Calculated mean nearest-neighbour distance, density and formation energy of crystals of two elements

This table gives calculated values of mean nearest-neighbour distance, density and formation energy for 15 crystals of two elements. The calculations were done with PET-MAD-S 1.6 in UPET. The mean atomic mass is included for comparison. It follows from the formula rather than from the calculations.

```
crystal	mean atomic mass (u)	mean nearest-neighbour distance (Å)	density (g/cm³)	formation energy (eV/atom)
BiSb (P2/m)	165.4	2.9331	7.97	0.0027
PtSb (P6_3/mmc)	158.4	2.6268	10.68	-0.2117
PdBi (Cmc2_1)	157.7	2.8855	12.18	-0.2650
Bi3Sb5 (Cm)	154.5	2.9382	7.61	-0.0014
KHg2 (Imma)	146.8	3.2362	7.69	-0.2949
SrTe2 (Pa-3)	114.3	2.9538	4.63	-1.2834
Sn4As3 (R-3m)	99.9	2.8139	6.49	-0.0496
Ge5Sn3 (Pmm2)	89.9	2.5667	5.43	0.0320
CuAg (R-3m)	85.7	2.7124	9.78	0.1428
SnS (P4_2/mmc)	75.4	2.6783	4.75	-0.1420
CuSe (wurtzite)	71.3	2.3565	5.89	-0.1830
Al2Mo3 (P4/mbm)	68.4	2.5091	7.47	0.0076
NaS (P-62m)	27.5	2.4979	2.05	-1.0334
Li9Ge4 (P6_3/mmc)	27.2	2.5804	2.90	-0.3761
Si5C3 (R3m)	22.1	1.8825	2.96	0.1999
```

Of the crystals in the table, KHg2 has the largest mean nearest-neighbour distance, at 3.2362 Å, and Si5C3 has the smallest, at 1.8825 Å. Broadly speaking, where the mean atomic mass is higher, the mean nearest-neighbour distance is larger as well. Not every pair follows this. The mean nearest-neighbour distance of PtSb (2.6268 Å) is smaller than that of SrTe2 (2.9538 Å), even though PtSb has a higher mean atomic mass, 158.4 u against 114.3 u.